Computed electron affinity, minimum direct gap and ionisation energy for a set of films with (110) faces

For 11 films with (110) faces, the electron affinity, minimum direct gap and ionisation energy were computed with r2SCAN using GPAW, and the results are collected in the following table.

```
crystal       crystal structure             film  electron affinity (eV)  minimum direct gap (eV)  ionisation energy (eV)
HfSiO4(110)            I4_1/amd            9.3 Å                     3.1                    5.106                   8.225
TlBi(110)           zinc blende            4.8 Å                     3.9                    0.887                   4.402
TiO2(110)              I4_1/amd            6.7 Å                     4.2                    2.608                   6.808
CdS(110)            zinc blende            6.2 Å                     4.0                    2.123                   6.098
Na2Se(110)         antifluorite           14.5 Å                     2.3                    2.622                   4.797
Mg2Si(110)         antifluorite           11.2 Å                     3.4                    0.751                   4.081
Cd2TeSe(110)             Pmn2_1            8.0 Å                     4.3                    1.306                   5.627
C(110)                  diamond  8.8 Å, H-capped                     0.6                    2.492                   3.126
Zn2CdS3(110)             Cmc2_1            5.8 Å                     3.5                    2.767                   6.256
BN(110)             zinc blende            5.1 Å                     3.5                    3.985                   6.723
InAgSe2(110)              I-42d           10.7 Å                     4.6                    1.304                   5.878
```

In general, the ionisation energy is higher where the minimum direct gap is larger. Compare Na2Se(110) and CdS(110): the minimum direct gap is larger for Na2Se(110) (2.622 eV against 2.123 eV), whereas the ionisation energy of Na2Se(110) is lower (4.797 eV against 6.098 eV). This does not follow the tendency.